For this exercise we take 7 crystals that contain titanium and tabulate their degree of spin polarisation near the Fermi level and net spin moment per atom. Every value was calculated with revPBE, using GPAW 26.7.0. The crystal structures had been relaxed beforehand with PBEsol. We cannot tell from such calculations whether every crystal here can be made, and some are known only on paper.

| crystal | structure | degree of spin polarisation (%) | net moment per atom (μB) |
|---|---|---|---|
| Cs2TiInH6 | Fm-3m | 100.00 | 0.100 |
| TiTaO4 | Cmmm | 49.75 | 0.110 |
| TiFe2BiO6 | R3 | 19.98 | 0.012 |
| TiAu2 | I4/mmm | 38.55 | 0.106 |
| YTiAl2O6 | P4/mmm | 99.98 | 0.100 |
| TiCrCN | R3m | 43.29 | 0.457 |
| LaTiO3 | P3m1 | 98.89 | 0.200 |

The degree of spin polarisation near the Fermi level is highest for Cs2TiInH6 (100.00 %) and lowest for TiFe2BiO6 (19.98 %). No clear tendency links the net spin moments per atom to the degrees of spin polarisation near the Fermi level of these crystals.